We ran PBEsol in VASP 6.6.1 on 9 point defects in crystals that contain phosphorus. What came out is the maximum shift of a host atom, maximum gap near the Fermi level and outward shift of the neighbours you see in the table.

```
crystal,crystal structure,defect,max. shift of a host atom (Å),max. gap near the Fermi level (eV),mean outward shift of neighbours (Å)
Zn3P2S8,P-4n2,"Zn vacancy (site 1 of 2), cell of 25 atoms",0.794,1.87,0.199
Al4Ga2As3P3,Pm,"Al vacancy (site 2 of 4), cell of 23 atoms",0.280,1.00,-0.181
BP,zinc blende,"P-on-B antisite, cell of 54 atoms",0.215,0.78,0.215
AlInP2,P-4m2,"P-on-Al antisite, cell of 32 atoms",0.036,0.56,0.027
Ga4As3P,P-43m,"P vacancy, cell of 31 atoms",0.205,0.49,-0.205
Ga2AsP,R3m,"Ga-on-As antisite, cell of 28 atoms",0.083,0.48,-0.016
AlB3P4,P-4m2,"P vacancy (next to 2 B), cell of 31 atoms",0.394,0.45,0.386
GaBAsP,R3m,"B-on-As antisite, −1.2% biaxial strain in the (0001) plane, cell of 28 atoms",0.409,0.34,-0.306
GaInAsP,Pm,"Ga vacancy (site 3 of 3), cell of 23 atoms",0.437,0.27,-0.190
```

Sort by the maximum gap near the Fermi level and look at the maximum shift of a host atom. It jumps around. No clear relation. The maximum shift of a host atom runs from 0.036 Å for the P-on-Al antisite in AlInP2 up to 0.794 Å for the Zn vacancy in Zn3P2S8.